## Computed work function and density of states near the Fermi level for films that contain carbon

Calculations with optB88-vdW in CP2K gave the work function and density of states near the Fermi level of 9 films that contain carbon, which are listed in the table. The geometries came from an earlier relaxation with PBE.

| crystal | crystal structure | film | work function (eV) | DOS within 0.2 eV of the Fermi level (states/eV per atom) |
|---|---|---|---|---|
| ZrC(001) | rock salt | 9.4 Å | 4.4 | 0.180 |
| TiTaC2(110) | P4/mmm | 8.8 Å | 4.2 | 0.257 |
| ZrHf2CN2(10-10) | P-3m1 | 8.4 Å | 4.1 | 0.327 |
| NbSiC2(11-20) | R3m | 9.6 Å | 4.3 | 0.330 |
| Ti2NbCN2(10-10) | P-3m1 | 7.9 Å | 4.2 | 0.400 |
| Ti3CN2(10-10) | P-3m1 | 5.2 Å | 4.1 | 0.523 |
| HfTaC2(10-10) | R-3m | 5.6 Å | 4.5 | 0.551 |
| Nb3CN2(010) | Immm | 6.6 Å | 3.5 | 0.603 |
| Ta2C(001) | Fd-3m | 4.4 Å | 4.3 | 0.654 |

Sorting by the work function did not bring the density of states near the Fermi level into any clear order here. The density of states near the Fermi level was highest for Ta2C(001), with 0.654 states/eV per atom, and lowest for ZrC(001), with 0.180 states/eV per atom.